### Calculated density of states near the Fermi level and density for crystals of three elements

17 crystals of three elements were calculated with r2SCAN+rVV10 in VASP 6.6.1. The table gives their density of states near the Fermi level and density. The mean atomic mass is not a calculated result. It follows from the formula.

| crystal | DOS within 0.2 eV of the Fermi level (states/eV per atom) | density (g/cm³) | mean atomic mass (u) |
|---|---|---|---|
| TiPtSe4 (C2/m) | 0.10 | 6.9 | 93.14 |
| ZrTiC2 (C2/m) | 0.13 | 5.8 | 40.78 |
| InAgO (P4/mmm) | 0.16 | 7.7 | 79.56 |
| ScBN2 (Cmm2) | 0.19 | 2.6 | 20.95 |
| LaAl3Au (I4mm) | 0.24 | 6.7 | 83.37 |
| Li2AgAu (Heusler) | 0.25 | 9.0 | 79.68 |
| GaBSb2 (Aem2) | 0.30 | 6.3 | 81.01 |
| ZnGeSe (P3m1) | 0.30 | 6.2 | 72.33 |
| SrRu2As2 (I4/mmm) | 0.32 | 7.5 | 87.92 |
| BaWO3 (cubic perovskite) | 0.33 | 9.3 | 73.83 |
| GeSnTe2 (P4mm) | 0.34 | 6.1 | 111.63 |
| Ta2VP3 (P-6) | 0.48 | 8.3 | 84.29 |
| Ni2AuSn (Heusler) | 0.49 | 12.6 | 108.27 |
| GaInAs2 (R-3m) | 0.52 | 6.7 | 83.60 |
| InNiAu2 (P4/mmm) | 0.53 | 14.5 | 141.86 |
| TaPtGe (P4/nmm) | 0.64 | 14.7 | 149.55 |
| TaNbRu2 (P4/mmm) | 0.82 | 12.5 | 119.00 |

The density of states near the Fermi level and the mean atomic mass tend to increase together across the table. Compare BaWO3 with TiPtSe4: density of states near the Fermi level 0.33 states/eV per atom and 0.10 states/eV per atom, mean atomic mass 73.83 u and 93.14 u. Here the higher density of states near the Fermi level comes with the lower mean atomic mass. For the remaining entries the mean density of states near the Fermi level is 0.30 states/eV per atom, against 0.65 states/eV per atom for the 3 that contain tantalum.